Computed transverse speed of sound and volume per atom for crystals that contain sulfur

Runs in LAMMPS with Stillinger-Weber gave the transverse speed of sound and volume per atom of the 12 crystals that contain sulfur listed in the table.

| crystal | structure | transverse speed of sound (km/s) | volume per atom (Å³) |
|---|---|---|---|
| Zn3CdSe2S2 | Pm | 2.747 | 22.53 |
| Zn4TeSeS2 | I-42m | 2.681 | 22.83 |
| Zn2Cd2SeS3 | Pmm2 | 2.626 | 22.93 |
| Zn4Cd2TeSe2S3 | Cm | 2.567 | 23.77 |
| Zn2Cd2TeSeS2 | Fmm2 | 2.523 | 25.10 |
| Cd8TeSe3S4 | P3m1 | 2.483 | 26.91 |
| ZnCdHgS3 | P3m1 | 2.437 | 23.09 |
| Zn5HgSe3S3 | P3m1 | 2.404 | 22.25 |
| Cd8Te4Se3S | P3m1 | 2.078 | 30.33 |
| ZnHg4S5 | I-4m2 | 1.750 | 23.95 |
| Zn4Hg5Te6S3 | P1 | 1.723 | 28.14 |
| Hg3Se2S | I-4m2 | 1.587 | 27.09 |

The transverse speed of sound ranged from 1.587 km/s for Hg3Se2S up to 2.747 km/s for Zn3CdSe2S2. Crystals with a higher transverse speed of sound mostly had a smaller volume per atom.

Against this tendency, the volume per atom of Zn4Cd2TeSe2S3 (23.77 Å³) was larger than that of Zn5HgSe3S3 (22.25 Å³), even though Zn4Cd2TeSe2S3 had the higher transverse speed of sound (2.567 km/s against 2.404 km/s). Mean transverse speed of sound: 1.980 km/s for the 5 crystals that contain mercury, 2.529 km/s for the others.